# Point defects in crystals that contain iridium: outward shift of the neighbours, defect formation energy and maximum shift of a host atom

Here are 10 point defects in crystals that contain iridium, each with its outward shift of the neighbours, defect formation energy and maximum shift of a host atom as calculated by PBEsol. The calculations were run in VASP.

| crystal | crystal structure | defect | mean outward shift of neighbours (Å) | defect formation energy (eV) | max. shift of a host atom (Å) |
|---|---|---|---|---|---|
| IrWO5 | Amm2 | Ir-on-W antisite, cell of 28 atoms | 0.03 | 5.291 | 0.5 |
| SrIrP | P2_13 | P vacancy, cell of 23 atoms | -0.61 | 4.526 | 0.6 |
| LiAgIr2O6 | R3 | Ag-on-Li antisite, cell of 40 atoms | 0.15 | 3.941 | 0.2 |
| IrRe3 | I4/mmm | Re vacancy (site 2 of 2), cell of 31 atoms | -0.03 | 3.218 | 0.1 |
| AlCuIr | Pmmm | Ir vacancy, cell of 23 atoms | -0.05 | 2.290 | 0.1 |
| Ir6Ru | C2/m | Ir vacancy (next to 10 Ir and 2 Ru), cell of 27 atoms | -0.02 | 2.152 | 0.0 |
| NbIrRu2 | P4/mmm | Ru-on-Ir antisite, cell of 32 atoms | -0.01 | 0.844 | 0.0 |
| Co2Ir | CdI2 type | Co-on-Ir antisite, cell of 27 atoms | -0.03 | -0.325 | 0.0 |
| Al3CuIrMo3 | P3m1 | Ir-on-Cu antisite, cell of 32 atoms | 0.00 | -2.122 | 0.1 |
| NbIr2WO8 | Cmmm | W-on-Ir antisite, cell of 24 atoms | -0.05 | -2.461 | 0.2 |

Knowing the outward shift of the neighbours of a crystal here tells us little about its defect formation energy.

Each defect here is neutral, and its energy is defined with respect to the pure elements, with which atoms are exchanged.